The table lists 6 point defects in crystals that contain mercury with their defect formation energy, outward shift of the neighbours and maximum shift of a host atom. We calculate all values with PBEsol in VASP 6.6.1.

| crystal | crystal structure | defect | defect formation energy (eV) | mean outward shift of neighbours (Å) | max. shift of a host atom (Å) |
|---|---|---|---|---|---|
| Ba2CuHgO4 | P4/mmm | Cu-on-Hg antisite, cell of 32 atoms | 0.2 | -0.2 | 0.2 |
| Hg2TeS | P6_3mc | Hg vacancy (next to 1 S and 3 Te), cell of 31 atoms | 1.0 | -0.3 | 0.4 |
| K2Hg2BiSb | P-6m2 | Bi vacancy, cell of 23 atoms | 1.0 | -0.2 | 0.2 |
| Zn3Hg2Te3S2 | R3m | S vacancy (next to 1 Hg and 3 Zn), cell of 29 atoms | 1.7 | 0.2 | 1.4 |
| MgCd2Hg3Te6 | P3m1 | Cd vacancy (site 2 of 2), cell of 35 atoms | 2.3 | -0.3 | 0.4 |
| MgHgS2 | R3m | S vacancy (next to 1 Hg and 3 Mg), cell of 27 atoms | 2.5 | -0.2 | 1.2 |

The table shows a trend. The defect formation energy is usually higher in crystals whose maximum shift of a host atom is larger. The Cd vacancy in MgCd2Hg3Te6 has a maximum shift of a host atom of 0.4 Å and a defect formation energy of 2.3 eV. The S vacancy in Zn3Hg2Te3S2 has a larger maximum shift of a host atom, 1.4 Å. Its defect formation energy, 1.7 eV, is nonetheless lower. This pair goes against the trend. The 3 crystals that contain sulfur have a mean maximum shift of a host atom of 1.0 Å. The others have a mean of 0.3 Å. All defects here are neutral, and we take their energies for atoms exchanged with the pure elements.